Computed minimum direct gap, energy above the bulk and electron affinity of sheets that contain lead

This table gives calculated values of the minimum direct gap, energy above the bulk and electron affinity for 14 sheets that contain lead. All values come from PBE+D3(BJ) calculations run in GPAW.

| crystal | form | minimum direct gap (eV) | energy above the bulk (J/m²) | electron affinity (eV) |
|---|---|---|---|---|
| GePbAs2 | 2 layers | 0.39 | 0.678 | 4.51 |
| K2Pb3C3O9F2 | single layer | 3.23 | 0.520 | 1.87 |
| Sn2PbO3 | 2 layers | 1.91 | 0.515 | 3.10 |
| PbO | 4 layers | 1.94 | 0.421 | 2.78 |
| SnPbO2 | 2 layers | 1.77 | 0.416 | 2.23 |
| ZnPbSe2 | 2 layers | 1.13 | 0.341 | 4.70 |
| SnPbI6 | 2 layers | 0.80 | 0.231 | 5.33 |
| CdPbI4 | 2 layers | 2.46 | 0.215 | 3.93 |
| TiPbBr6 | single layer | 1.49 | 0.207 | 5.25 |
| MgPb3I8 | 2 layers | 2.56 | 0.207 | 3.58 |
| PbI2 | 4 layers | 2.26 | 0.206 | 3.86 |
| CaPb3I8 | single layer | 3.17 | 0.196 | 3.57 |
| TiPbI3Cl3 | single layer | 1.24 | 0.187 | 5.10 |
| SrPbI2Br2 | 2 layers | 2.99 | 0.165 | 3.80 |

In most cases, the crystals whose electron affinity is larger are those whose minimum direct gap is smaller. One exception is SrPbI2Br2, whose electron affinity of 3.80 eV is larger than the 2.23 eV of SnPbO2, whilst its minimum direct gap, 2.99 eV, is larger than 1.77 eV. The tendency is broken once more by CdPbI4 and Sn2PbO3. Although the electron affinity of CdPbI4 is larger (3.93 eV against 3.10 eV), the minimum direct gap of CdPbI4 is larger, with 2.46 eV against 1.91 eV. Averaged over the 4 crystals that contain oxygen, the electron affinity comes to 2.50 eV. The other crystals average 4.36 eV.